Below are 15 crystals of space group R3. For each, the electronic permittivity, mean nearest-neighbour distance and birefringence were calculated. The calculations used PBEsol in VASP 6.6.1.

| crystal | electronic relative permittivity | mean nearest-neighbour distance (Å) | birefringence, extraordinary less ordinary index |
|---|---|---|---|
| ScAl3O6 | 3.8 | 1.888 | -0.04 |
| Al3InO6 | 3.7 | 1.898 | -0.03 |
| YAl3O6 | 3.8 | 1.906 | -0.04 |
| Al3BiO6 | 4.8 | 1.926 | 0.01 |
| ScGa3O6 | 4.5 | 1.946 | -0.05 |
| YGa3O6 | 4.5 | 1.966 | -0.05 |
| SrCaTi2O6 | 4.7 | 1.981 | -0.23 |
| AlIn3O6 | 4.6 | 1.996 | -0.06 |
| Sc3GaO6 | 4.8 | 2.009 | -0.08 |
| ScGaIn2O6 | 4.8 | 2.043 | -0.06 |
| Hf2ZnGeO6 | 5.7 | 2.056 | -0.06 |
| Lu2GaInO6 | 4.6 | 2.059 | -0.07 |
| ZnSnBi2O6 | 6.1 | 2.093 | -0.10 |
| ScIn3O6 | 4.8 | 2.104 | -0.07 |
| Lu2InSbO6 | 5.4 | 2.174 | -0.09 |

The birefringence is highest for Al3BiO6 and lowest for SrCaTi2O6. The values are 0.01 and -0.23. Where the birefringence is higher, the mean nearest-neighbour distance is mostly smaller. Check Lu2GaInO6 and SrCaTi2O6 for yourself. Lu2GaInO6 has the higher birefringence (-0.07, against -0.23 for SrCaTi2O6), yet its mean nearest-neighbour distance (2.059 Å) is larger than that of SrCaTi2O6 (1.981 Å). Split the table in two. The 5 crystals that contain aluminium average -0.03 in birefringence. The others average -0.09.